Listed here are 14 crystals of space group P-3m1 together with their minimum direct gaps, which were obtained from HSE06@PBE calculations in GPAW 26.7.0. The geometries used here come from an earlier relaxation with PBE+D3(BJ). No calculation is involved in the mean atomic mass, which follows from the composition given by the formula.

| crystal | minimum direct gap (eV) | mean atomic mass (u) |
|---|---|---|
| Hf2Se3S | 2.1 | 104 |
| Al2HgSiO6 | 1.8 | 38 |
| W2Te3Se | 1.0 | 138 |
| ZrHfO4 | 6.3 | 56 |
| W2TeSe3 | 1.4 | 122 |
| WTeS | 2.0 | 114 |
| WMoSe4 | 2.0 | 99 |
| HfPtSe2S2 | 1.8 | 99 |
| Mg4H2O5 | 6.2 | 16 |
| CdH2O2 | 3.7 | 29 |
| Mo2TeSe3 | 1.3 | 93 |
| ZrSnS4 | 2.5 | 56 |
| ZrHf4Se10 | 2.0 | 106 |
| ZrMo2O8 | 5.0 | 37 |

In most cases, a higher mean atomic mass goes together with a smaller minimum direct gap. This does not hold for WTeS compared with Mo2TeSe3. With a higher mean atomic mass, 114 u versus 93 u, WTeS nonetheless has a larger minimum direct gap, 2.0 eV versus 1.3 eV. Hf2Se3S and Al2HgSiO6 provide a further exception: with 104 u, the mean atomic mass of Hf2Se3S is higher than the 38 u of Al2HgSiO6, while the minimum direct gap of Hf2Se3S, at 2.1 eV, is larger than that of Al2HgSiO6 (1.8 eV). A mean minimum direct gap of 4.6 eV is found for the 5 entries that contain oxygen, while the remaining entries give 1.8 eV.